We calculate the band gaps of 11 crystals that contain tellurium with optB86b-vdW, using VASP 6.6.1, and collect the values in the table below. Before these calculations, we relax all crystal structures with PBE+D3(BJ). The mean atomic mass in the table follows from the formula and is not a calculated result.

```
crystal             mean atomic mass (u)  band gap (eV)
Mo2TeSeS2 (P3m1)                    77.1          0.000
Os2TeSe3 (P3m1)                    124.2          0.000
MoTeSe (P6_3mc)                    100.8          0.541
NbTe2 (Pa-3)                       116.0          0.000
W2TeSe3 (P-6m2)                    122.0          0.615
Bi3Te2Se (P3m1)                    160.2          0.182
Al4Te2SeS (P3m1)                    59.3          0.913
WMoTe2S2 (Pm)                       99.9          0.000
ReMoTe2S2 (Cm)                     100.2          0.000
Bi6Sb2Te10SeS (P1)                 144.2          0.220
WTeSe (P6_3mc)                     130.1          0.687
```

Across these crystals, knowing the band gap tells little about the mean atomic mass. Averaged over the 8 crystals that contain selenium, the band gap is 0.395 eV, compared with 0.000 eV for the rest.